The band gap and effective electron mass of crystals that contain tin

The 10 crystals that contain tin in the table below were calculated with PBE+U in SIESTA, and for each we give the band gap and effective electron mass. All structures were taken from an earlier relaxation with PBE.

| crystal | structure | band gap (eV) | electron mass (mₑ) |
|---|---|---|---|
| Nb2NiSnO8 | C2/m | 2.943 | 1.721 |
| Ca2TiSnO6 | Pmm2 | 2.444 | 0.601 |
| SnO2 | C222_1 | 2.188 | 0.760 |
| HfSnPb2O6 | Pmm2 | 2.042 | 0.422 |
| ZrSnPb2O6 | Pmm2 | 1.993 | 0.456 |
| MgGeSn2O6 | R3 | 1.889 | 0.797 |
| Ti2SnPb3O9 | P4mm | 1.056 | 0.502 |
| GeSnO3 | Amm2 | 0.827 | 0.362 |
| SnO2 | P4_2/nmc | 0.661 | 0.136 |
| BaCaSn2O6 | P4/mmm | 0.568 | 0.145 |

- On the whole, the effective electron mass rises with the band gap.
- Ca2TiSnO6 and MgGeSn2O6 run against this pattern. Ca2TiSnO6 has the larger band gap (2.444 eV vs. 1.889 eV), and still its effective electron mass, 0.601 mₑ, is smaller than the 0.797 mₑ found for MgGeSn2O6.
- HfSnPb2O6 and Ti2SnPb3O9 form a further exception. At 2.042 eV, HfSnPb2O6 has a larger band gap than Ti2SnPb3O9, which reaches 1.056 eV. Its effective electron mass, however, is smaller than that of Ti2SnPb3O9, with 0.422 mₑ against 0.502 mₑ.
- Nb2NiSnO8 has the largest band gap in the table, at 2.943 eV, and BaCaSn2O6 has the smallest band gap, at 0.568 eV.